## Minimum optical phonon frequency and formation energy of crystals that contain titanium

Calculations with MACE-MPA-0 in MACE 0.3.16 give the minimum optical phonon frequency and formation energy of the 10 crystals that contain titanium listed in the table below. The mean atomic mass in the table is not a result of the calculations. It follows directly from the formula.

| crystal | min. optical phonon at Γ (cm⁻¹) | formation energy (eV/atom) | mean atomic mass (u) |
|---|---|---|---|
| TiTaSi2 (P2_1/m) | 106.66 | −0.63 | 71.2 |
| Zr2Hf3TiN6 (C2/m) | 98.27 | −1.77 | 70.8 |
| Ti2InGe (P6_3/mmc) | 62.54 | −0.20 | 70.8 |
| Ti2CoWSi4 (Pm) | 75.94 | −0.44 | 56.4 |
| HfTi2VSi4 (Pmm2) | 20.69 | −0.44 | 54.7 |
| Ba2CaTi3O9 (Cmm2) | 83.55 | −3.23 | 40.2 |
| TiRuO4 (Pmn2_1) | −121.45 | −2.12 | 35.5 |
| SrCaTi2O6 (I-42m) | −113.51 | −3.28 | 31.9 |
| ZrTi3O8 (P2/m) | −168.00 | −3.23 | 30.2 |
| TiSiN (I4_1md) | −341.22 | −0.59 | 30.0 |

A higher minimum optical phonon frequency mostly goes together with a higher mean atomic mass in this table, although some crystals depart from this. The tendency does not hold for Ba2CaTi3O9 and Ti2InGe. Here the crystal with the higher minimum optical phonon frequency, Ba2CaTi3O9 (83.55 cm⁻¹ against 62.54 cm⁻¹), has the lower mean atomic mass: 40.2 u against 70.8 u. The highest minimum optical phonon frequency in the table belongs to TiTaSi2 (106.66 cm⁻¹), the lowest to TiSiN (−341.22 cm⁻¹).

Negative values among the phonon frequencies above are the customary way of writing imaginary frequencies. When one appears, we conclude that the structure is not stable in this form.